In a series of tblite 0.8.0 calculations with GFN1-xTB, the density and lattice parameter a were determined for 9 crystals of space group I-4m2 that contain germanium, and the table summarizes the outcome. The mean atomic mass listed for each crystal follows from its formula alone and does not come from the calculations.

```
crystal     density (g/cm³)  mean atomic mass (u)   a (Å)
Si5Ge                 2.639                 35.51  3.9902
Si2Ge                 3.135                 42.93  4.0126
Si5Ge3C2              3.629                 38.23  3.6788
Si5Ge4C               3.655                 44.30  3.8542
SiGe2                 4.079                 57.78  4.0561
Si4Ge2SnC3            4.394                 41.23  3.5460
SiGe5                 4.524                 65.21  4.0793
Ge5Sn                 5.228                 80.31  4.1664
Ge2Sn                 5.452                 87.99  4.2360
```

On the whole, the density is higher where the mean atomic mass is higher, even if not every pair of crystals follows this pattern. One pair that departs from this trend is Si5Ge4C and Si4Ge2SnC3. Although the mean atomic mass of Si5Ge4C is higher (44.30 u compared with 41.23 u), its density of 3.655 g/cm³ is lower than the 4.394 g/cm³ found for Si4Ge2SnC3. Although its atoms are heavier, Si5Ge4C is the less dense of the two, because they take up more room: the volume per atom is 20.13 Å³, against 15.58 Å³ for Si4Ge2SnC3. As density is the mean atomic mass divided by the volume per atom, the larger volume accounts for the result.